We run r2SCAN calculations in VASP on 10 films with (11-20) faces and collect their minimum direct gap and ionisation energy in the table below. The geometry comes from another method: we relax each crystal structure with PBE before computing anything else.

| crystal | crystal structure | film | minimum direct gap (eV) | ionisation energy (eV) |
|---|---|---|---|---|
| Al2O3(11-20) | R3m | 10.6 Å | 4.1 | 7.019 |
| CdS(11-20) | – | 8 Å, S at the surface | 2.3 | 6.388 |
| AlAs(11-20) | wurtzite | 8.1 Å | 2.1 | 5.803 |
| AlB2P3(11-20) | P3m1 | 8.5 Å | 1.0 | 5.383 |
| In2AsP(11-20) | R3m | 6.4 Å | 1.2 | 5.284 |
| Pb3TeSeS(11-20) | P3m1 | 4.4 Å | 1.9 | 5.038 |
| Al2GaSb3(11-20) | P3m1 | 8.8 Å | 1.4 | 4.991 |
| Si2Ge3Sn(11-20) | P3m1 | 8.2 Å, H-capped | 1.4 | 4.726 |
| SiGe(11-20) | wurtzite | 11.9 Å, H-capped | 1.7 | 4.669 |
| LaLuO3(11-20) | P3m1 | 7.5 Å | 3.6 | 4.365 |

Al2O3(11-20) has the largest minimum direct gap in the table, 4.1 eV, and AlB2P3(11-20) has the smallest, 1.0 eV. In this table, minimum direct gap and ionisation energy don't track each other in any clear way.